**Calculated densities for crystals of two elements**

The table below gives the densities of 10 crystals of two elements, as calculated with r2SCAN in the unnamed plane-wave code. The mean atomic mass is listed for reference. It follows from the formula and is not a result of the calculations.

```json
[
  {"crystal": "WMo", "structure": "C2/m", "density (g/cm³)": 14.721, "mean atomic mass (u)": 140},
  {"crystal": "ZnO", "structure": "rock salt", "density (g/cm³)": 6.955, "mean atomic mass (u)": 41},
  {"crystal": "Ta4Nb", "structure": "I4/m", "density (g/cm³)": 15.014, "mean atomic mass (u)": 163},
  {"crystal": "VGa", "structure": "Cmcm", "density (g/cm³)": 7.200, "mean atomic mass (u)": 60},
  {"crystal": "NiCu2", "structure": "Immm", "density (g/cm³)": 9.323, "mean atomic mass (u)": 62},
  {"crystal": "ZnAl", "structure": "Fd-3m", "density (g/cm³)": 4.850, "mean atomic mass (u)": 46},
  {"crystal": "PtBi2", "structure": "Pa-3", "density (g/cm³)": 13.128, "mean atomic mass (u)": 204},
  {"crystal": "Ta2Ag", "structure": "Cmmm", "density (g/cm³)": 14.753, "mean atomic mass (u)": 157},
  {"crystal": "GaP", "structure": "wurtzite", "density (g/cm³)": 4.128, "mean atomic mass (u)": 50},
  {"crystal": "TiMo5", "structure": "P4/mmm", "density (g/cm³)": 9.327, "mean atomic mass (u)": 88}
]
```

The density ranges from 4.128 g/cm³ for GaP to 15.014 g/cm³ for Ta4Nb. A tendency can be seen for the mean atomic mass to be higher where the density is higher. Against this tendency, ZnO has a higher density than GaP (6.955 g/cm³ against 4.128 g/cm³) and still a lower mean atomic mass (41 u against 50 u). That GaP is less dense than ZnO, despite its heavier atoms, follows from the room they take up: 20.253 Å³ per atom, compared with 9.715 Å³. Density equals mean atomic mass divided by volume per atom, and the difference in volume is the larger effect here.